Calculations with PBE in GPAW 26.7.0 gave the densities of states near the Fermi level of the 10 crystals that contain phosphorus listed here. The column for mean atomic mass was derived from the chemical formula, not calculated.

| crystal | DOS within 0.2 eV of the Fermi level (states/eV per atom) | mean atomic mass (u) |
|---|---|---|
| ZnSiAsP (R3m) | 0.3 | 49.8 |
| NiCuP (P-62m) | 0.5 | 51.1 |
| CoCuP (P-62m) | 0.7 | 51.2 |
| Cd3Cu3P4 (P-42m) | 0.5 | 65.2 |
| CuRhP (P-62m) | 0.7 | 65.8 |
| InBSbP (Pmm2) | 0.5 | 69.6 |
| Hf3P2S3 (P-62m) | 0.1 | 86.7 |
| Cd3AsP (Cmme) | 0.2 | 88.6 |
| Cs2NbAsP (Immm) | 1.4 | 92.9 |
| Bi4P3Cl3 (Cm) | 0.3 | 103.5 |

The density of states near the Fermi level showed no clear dependence on mean atomic mass across the table. Cs2NbAsP had the highest density of states near the Fermi level in the table (1.4 states/eV per atom), and Hf3P2S3 had the lowest density of states near the Fermi level (0.1 states/eV per atom).